This section reports the band gaps of 15 crystals of space group F-43m. The values were calculated with VASP 6.6.1, using HSE06. Prior to these calculations, the structures had been relaxed using PBEsol. No calculation is involved in the mean atomic mass, which is determined by the formula.

| crystal | mean atomic mass (u) | band gap (eV) |
|---|---|---|
| CsRbGeI6 | 116.93 | 0.00 |
| InAlSb2 | 96.33 | 1.27 |
| CsRbInAgBr6 | 92.05 | 1.16 |
| CsKInAgBr6 | 87.41 | 1.16 |
| Li3TaTe2Se2 | 76.86 | 2.86 |
| CaHfSnPbO6 | 64.05 | 4.85 |
| MgHfTiPbO6 | 55.39 | 3.11 |
| CaZrSnPbO6 | 55.32 | 4.76 |
| SrZrTiPbO6 | 52.99 | 4.02 |
| CaTiSnPbO6 | 50.98 | 4.68 |
| BaNaCeAsO6 | 47.14 | 3.67 |
| LaTiAlGeO6 | 38.24 | 4.08 |
| ZnAl4CdO8 | 29.55 | 5.01 |
| ZnSO4 | 26.91 | 6.47 |
| TiSiO4 | 23.32 | 5.87 |

The band gaps roughly run against the mean atomic masses, with the smaller band gaps found mostly among the crystals of higher mean atomic mass. This does not hold for CaHfSnPbO6 compared with BaNaCeAsO6. With a higher mean atomic mass, 64.05 u versus 47.14 u, CaHfSnPbO6 nonetheless has a larger band gap, 4.85 eV versus 3.67 eV. Averaged over the 3 crystals that contain caesium, the band gap is 0.77 eV. For the remaining crystals the mean is 4.22 eV. The smallest band gap was calculated for CsRbGeI6, 0.00 eV, whereas ZnSO4 reaches the largest band gap in the set, 6.47 eV. In CaTiSnPbO6 4.68 eV, CaZrSnPbO6 4.76 eV, CaHfSnPbO6 4.85 eV, where one element is exchanged for successive members of the same group, the band gap grows from each compound to the next.